### Volume per atom, formation energy and density across a set of crystals of three elements

Each row of the table is one of 10 crystals of three elements, and the columns give the volume per atom, formation energy and density. These numbers were not measured but calculated, with MACE-MPA-0+D3(BJ) in MACE.

<table>
<tr><th>crystal</th><th>structure</th><th>volume per atom (Å³)</th><th>formation energy (eV/atom)</th><th>density (g/cm³)</th></tr>
<tr><td>MgTi2O5</td><td>Cmcm</td><td>11.5</td><td>-3.187</td><td>3.617</td></tr>
<tr><td>HfSn3O8</td><td>I-42m</td><td>11.5</td><td>-2.279</td><td>7.975</td></tr>
<tr><td>Hf3TiO8</td><td>Immm</td><td>12.0</td><td>-3.605</td><td>8.176</td></tr>
<tr><td>GeSnO3</td><td>R32</td><td>12.6</td><td>-1.451</td><td>6.323</td></tr>
<tr><td>ZnCdO2</td><td>P6_3mc</td><td>14.2</td><td>-1.315</td><td>6.113</td></tr>
<tr><td>Ag2TeO3</td><td>Pma2</td><td>14.9</td><td>-0.647</td><td>7.267</td></tr>
<tr><td>La5ScO9</td><td>P3m1</td><td>15.3</td><td>-3.627</td><td>6.393</td></tr>
<tr><td>WMo3Se8</td><td>Imm2</td><td>20.5</td><td>-0.676</td><td>7.451</td></tr>
<tr><td>AlAgSe2</td><td>P3m1</td><td>21.0</td><td>-0.545</td><td>5.783</td></tr>
<tr><td>InBiSe3</td><td>R3m</td><td>26.7</td><td>-0.495</td><td>6.980</td></tr>
</table>

The density spans a range from 3.617 g/cm³ for MgTi2O5 up to 8.176 g/cm³ for Hf3TiO8. These are the lowest and highest values in the table. It is natural to ask whether the formation energy and the density are linked. For the crystals in this table, there is no clear sign that they are.